Minimum optical phonon frequency and birefringence across crystals of space group R-3m

For 8 crystals of space group R-3m, the minimum optical phonon frequency and birefringence were calculated with PBE using Quantum ESPRESSO, and the results are collected below.

```
crystal  min. optical phonon at Γ (cm⁻¹)  birefringence, extraordinary less ordinary index
CaCN2                             235.66                                            0.5009
LiAlO2                            229.79                                           -0.0599
SrCN2                             188.62                                            0.4450
Na2BrCl                            83.79                                           -0.0061
NaAgCl2                            69.67                                           -0.0631
AlCuO2                            151.58                                           -0.3311
MgCN2                             248.50                                            0.5528
LiGaO2                            186.86                                           -0.1706
```

MgCN2 has the highest minimum optical phonon frequency in the table, at 248.50 cm⁻¹, and NaAgCl2 the lowest, at 69.67 cm⁻¹. The minimum optical phonon frequency mostly rises along with the birefringence. Na2BrCl does not fit this tendency. Its birefringence is higher than that of LiGaO2 (-0.0061 against -0.1706), yet its minimum optical phonon frequency is lower (83.79 cm⁻¹ against 186.86 cm⁻¹).